**Calculated Debye temperature, elastic constant C12, minimum optical phonon frequency and formation energy of crystals of space group Pm-3m**

In this example we computed the Debye temperature, elastic constant C12, minimum optical phonon frequency and formation energy of 9 crystals of space group Pm-3m. Every calculation used MACE-MPA-0 and was run in MACE 0.3.16.

| crystal | elastic Debye temperature (K) | C12 (GPa) | min. optical phonon at Γ (cm⁻¹) | formation energy (eV/atom) |
|---|---|---|---|---|
| Hf3NbC4 | 603 | 141.7 | 146.17 | −0.918 |
| Ca3SnO | 402 | 38.3 | 111.14 | −1.691 |
| ZnFe3N | 486 | 111.4 | 109.69 | −0.146 |
| Y3InN | 368 | 50.8 | 107.83 | −1.043 |
| ZnNi3C | 449 | 109.7 | 106.57 | −0.076 |
| ZnCo3N | 503 | 153.3 | 104.63 | −0.102 |
| Cr3AlN | 523 | 141.9 | 79.78 | −0.282 |
| NbO | 526 | 141.0 | 63.67 | −2.078 |
| La3MgO | 244 | 37.1 | 47.58 | −1.245 |

When we sorted the crystals by elastic constant C12, the Debye temperature mostly rose along with it: where the elastic constant C12 was higher, the Debye temperature was usually higher too. The trend did not hold for every pair. ZnCo3N had the higher elastic constant C12 (153.3 GPa against 141.7 GPa), yet its Debye temperature (503 K) was lower than that of Hf3NbC4 (603 K). Looking down the Debye temperature column, we found the largest value for Hf3NbC4 (603 K) and the smallest for La3MgO (244 K). It was also useful to average by group. For the 3 crystals that contain oxygen, the mean Debye temperature came to 391 K, compared with 489 K for the remaining crystals.